I have now computed defect formation energy and gap between filled and empty levels for 9 point defects in crystals that contain beryllium with PBE, running Quantum ESPRESSO, and the results are collected in the following table.

```
crystal,crystal structure,defect,defect formation energy (eV),gap between filled and empty levels (eV)
ZnBe3O4,Amm2,"Be vacancy (site 2 of 2), cell of 31 atoms",7.65,0.000
ZnBeS2,P3m1,"Be-on-Zn antisite, −3% biaxial strain in the (0001) plane, cell of 36 atoms",-0.88,2.919
LiBeAs,P4/nmm,"Li vacancy, cell of 47 atoms",1.39,0.000
KBe2BO3F2,R32,"K vacancy, cell of 35 atoms",6.24,0.000
LaBeSbO,P4/nmm,"Be interstitial, cell of 33 atoms",1.92,0.519
ZnBeO2,I-42d,"Zn vacancy, cell of 31 atoms",4.67,0.291
Li3Be4AgP4,I4mm,"P vacancy (site 1 of 3), cell of 23 atoms",2.18,0.000
MgBe3O4,Cm,"Mg-on-Be antisite (site 3 of 3), cell of 32 atoms",0.68,5.492
Mg2BeSeS2,P3m1,"Mg-on-Be antisite, cell of 24 atoms",-1.42,2.588
```

As far as I can see, the defect formation energy tends to run against the gap between filled and empty levels: where the gap between filled and empty levels is larger, the defect formation energy is usually lower. The trend fails for the Zn vacancy in ZnBeO2 and the Li vacancy in LiBeAs. The Zn vacancy in ZnBeO2 leads in gap between filled and empty levels, 0.291 eV to 0.000 eV, and yet its defect formation energy of 4.67 eV is higher than the 1.39 eV of the Li vacancy in LiBeAs.

The defects are neutral, and their energies are for atoms exchanged with the pure elements.